The following table presents the net spin moment per atom and volume per atom of 9 crystals of four elements, as calculated with LDA using the unnamed plane-wave code.

| crystal | net moment per atom (μB) | volume per atom (Å³) |
|---|---|---|
| VIrRu2O8 (Pm) | 0.027 | 9.958 |
| La2MnRuO6 (Fm-3m) | 0.391 | 11.264 |
| Re2TeSe2S (P3m1) | 0.000 | 19.407 |
| Gd2MnRuO6 (Fm-3m) | 1.771 | 10.800 |
| Sr3Fe2CoO6 (P4/mmm) | 0.557 | 12.133 |
| SrGdCuO4 (I4mm) | 0.998 | 11.833 |
| Sr2Cu3Cl2O4 (I4/mmm) | 0.048 | 16.039 |
| ErV2CoH6 (Amm2) | 0.236 | 7.401 |
| CaEuTi2O6 (I-42m) | 0.680 | 10.959 |

The volume per atom ranges from 7.401 Å³ for ErV2CoH6 to 19.407 Å³ for Re2TeSe2S. The net spin moment per atom does not follow the volume per atom in any recognizable way across the crystals listed. For Gd2MnRuO6 the volume per atom is 10.800 Å³ and for CaEuTi2O6 it is 10.959 Å³, almost the same value, while the net spin moment per atom amounts to 1.771 μB for the former and 0.680 μB for the latter.

It is known that LDA commonly underestimates volumes by a small margin and correspondingly overestimates densities.